Below are electron affinity and minimum direct gap of 7 films with (001) faces that contain silicon. None of the values is measured. They were computed in VASP 6.6.1 with HSEsol. The geometries are PBE-relaxed.

| crystal | crystal structure | film | electron affinity (eV) | minimum direct gap (eV) |
|---|---|---|---|---|
| SiGe(001) | Pnma | 10.3 Å, H-capped | 3.56 | 1.3 |
| Si(001) | diamond | 13.7 Å, H-capped | 3.73 | 1.6 |
| Si5Te2O8(001) | – | 9 Å, Te at the surface | 3.89 | 2.5 |
| Si5Se2O8(001) | – | 9 Å, Se at the surface | 3.75 | 3.5 |
| Si5S2O8(001) | – | 9 Å, S at the surface | 3.86 | 4.1 |
| SiGeO4(001) | P2_1/c | 9.4 Å | 4.04 | 4.5 |
| SiO2(001) | P4_12_12 | 8.9 Å | 4.11 | 5.3 |

At the top of the electron affinity range is SiO2(001), with 4.11 eV. At the bottom is SiGe(001), with 3.56 eV. The minimum direct gap and the electron affinity tend to rise together. Crystals with a larger minimum direct gap mostly have a larger electron affinity. Not every pair fits. For Si5Se2O8(001), the minimum direct gap is 3.5 eV, larger than the 2.5 eV of Si5Te2O8(001). Its electron affinity of 3.75 eV is smaller than the 3.89 eV of Si5Te2O8(001).